The maximum atomic spin moment, outward shift of the neighbours and defect formation energy of point defects in crystals that contain gallium from calculation

We start with 12 point defects in crystals that contain gallium. Their maximum atomic spin moment, outward shift of the neighbours and defect formation energy were calculated with r2SCAN+rVV10 in the unnamed plane-wave code, and the table shows the results.

```
crystal          crystal structure                                                     defect  max. spin moment of an atom (μB)  mean outward shift of neighbours (Å)  defect formation energy (eV)
GaFe3Co4                    P4/mmm          Ga-on-Fe antisite (site 3 of 3), cell of 32 atoms                             3.046                                 0.030                         0.251
GaAlP2                         R3m  Al-on-P antisite (next to 3 Ga and 1 P), cell of 28 atoms                             0.137                                 0.145                         2.203
GaIn3Se4                      P3m1                               Ga vacancy, cell of 31 atoms                             0.094                                −0.516                         2.386
Ga2Se3                      I4_1md                        Se-on-Ga antisite, cell of 40 atoms                             0.333                                 0.185                         4.452
GaInS3                         R3c                               Ga vacancy, cell of 39 atoms                             0.208                                 0.074                         5.002
ScAl3Ga2N6                      Cm                  N vacancy (site 3 of 6), cell of 35 atoms                             0.136                                −0.024                         5.531
Al2GaInN4                    P-42m                               In vacancy, cell of 31 atoms                             0.511                                 0.028                         5.920
Sc3Al3GaIn4BN12                 P3                 In vacancy (site 3 of 4), cell of 23 atoms                             0.656                                 0.014                         6.201
Al3Ga5N8                      P3m1                 Ga vacancy (site 5 of 5), cell of 47 atoms                             0.578                                 0.179                         7.580
Sc3Ga2InN6                      Cm                 Sc vacancy (site 2 of 3), cell of 23 atoms                             0.504                                 0.124                         9.311
Lu3GaO6                        R-3                 Ga vacancy (site 2 of 2), cell of 39 atoms                             0.268                                 0.156                        10.031
Sr2GaSbO6                     I4/m                               Sb vacancy, cell of 39 atoms                             0.679                                 0.054                        13.260
```

The Se-on-Ga antisite in Ga2Se3 stands out with the largest outward shift of the neighbours in the table (0.185 Å), while the smallest outward shift of the neighbours belongs to the Ga vacancy in GaIn3Se4 (−0.516 Å). The outward shift of the neighbours and the defect formation energy seem to vary independently in this set of crystals, with no clear pattern linking them. All defects considered here are neutral, and their energies refer to atoms exchanged with the pure elements.